The table below lists the surface energy and mean nearest-neighbour distance of 8 films with (001) faces, all calculated with MACE-MPA-0 in MACE.

| crystal | crystal structure | film | surface energy (J/m²) | mean nearest-neighbour distance (Å) |
|---|---|---|---|---|
| InN(001) | rock salt | 9.3 Å | 0.7 | 2.3392 |
| BiVO4(001) | I4_1/a | 5.8 Å | 0.3 | 1.8434 |
| PbTe(001) | rock salt | 19.7 Å | 0.1 | 3.1366 |
| Co(001) | fcc | 5.2 Å | 2.6 | 2.4569 |
| HfO2(001) | rutile | 6.4 Å | 1.5 | 1.9569 |
| GeO2(001) | Pa-3 | 9.5 Å | 1.0 | 1.8178 |
| Zr(001) | fcc | 11.2 Å | 1.4 | 3.1279 |
| BaNi2As2(001) | C2/m | 3.9 Å | 0.6 | 2.4867 |

Of all the crystals in the table, Co(001) has the highest surface energy, at 2.6 J/m², and PbTe(001) has the lowest, at 0.1 J/m². In this table, the mean nearest-neighbour distance and the surface energy show no clear relation to each other.